### Densities of states near the Fermi level in a set of crystals that contain tellurium

The table lists the densities of states near the Fermi level of 11 crystals that contain tellurium, calculated with r2SCAN+D3(BJ) in the unnamed plane-wave code. All structures used here had first been relaxed with PBE+D3(BJ). The column for mean atomic mass follows from the formula of each crystal and does not depend on the calculations.

```
crystal            DOS within 0.2 eV of the Fermi level (states/eV per atom)  mean atomic mass (u)
VMoTe2S2 (P3m1)                                                         0.16                    78
Ga2Cu2TeSe3 (R3m)                                                       0.42                    79
TiReTe2S2 (P-6m2)                                                       0.77                    92
VReTe2S2 (P-6m2)                                                        0.38                    93
ZrReTe2S2 (P-6m2)                                                       0.82                    99
TaReTe2S2 (P-6m2)                                                       1.01                   114
ReWTe2S2 (P-6m2)                                                        0.30                   115
NbPtTe2Se2 (Pm)                                                         0.52                   117
TaPtTe2Se2 (Pm)                                                         0.54                   132
Pt2SnTe6 (P-3m1)                                                        0.44                   142
ScBi3Te2Se (R3m)                                                        0.48                   144
```

The density of states near the Fermi level of TaReTe2S2, 1.01 states/eV per atom, is the highest value in the table, and that of VMoTe2S2, 0.16 states/eV per atom, is the lowest. Comparing the mean atomic mass with the density of states near the Fermi level across the table reveals no clear pattern.